This table collects calculated density of states near the Fermi level, substitution energy and change in volume per atom for 9 point defects in crystals that contain palladium. The calculations used r2SCAN and were carried out in VASP 6.6.1.

```
crystal,crystal structure,defect,DOS within 0.4 eV of the Fermi level (states/eV per atom),substitution energy (eV),change in volume (%)
Li2CdPd,Heusler,"Ga-doped, cell of 32 atoms",0.296,0.43,1.21
Al3Pd2,P-3m1,"Ga-doped, cell of 30 atoms",0.223,0.48,0.11
SrPd2Ge2,I4/mmm,"Pt-doped, cell of 25 atoms",0.509,-0.26,0.10
LiPd2Sn,Heusler,"Cu-doped, cell of 32 atoms",0.364,1.06,-0.25
Li2ZnPd4Sn,R-3m,"Ag-doped, cell of 32 atoms",0.347,1.14,1.31
Pd2Si,antifluorite,"As-doped, cell of 24 atoms",0.492,0.96,1.29
PdPtGe,P-62m,"Ga-doped, cell of 27 atoms",0.259,-0.35,-0.10
NiPdSi,P-62m,"Sb-doped, cell of 27 atoms",0.226,1.90,3.32
FePdSi4,R-3m,"Ag-doped, cell of 24 atoms",0.310,2.13,1.32
```

The largest and smallest values of change in volume per atom are found for Sb-doped NiPdSi (3.32 %) and Cu-doped LiPd2Sn (-0.25 %) respectively. Crystals with a higher substitution energy tend to have a larger change in volume per atom as well, though not without exception. One exception is Cu-doped LiPd2Sn compared with Ga-doped Li2CdPd. Its substitution energy of 1.06 eV exceeds the 0.43 eV of Ga-doped Li2CdPd, while its change in volume per atom of -0.25 % is smaller than the 1.21 % of Ga-doped Li2CdPd. Of the crystals listed, 3 contain silicon. Their mean change in volume per atom is 1.98 %, while the others average 0.40 %.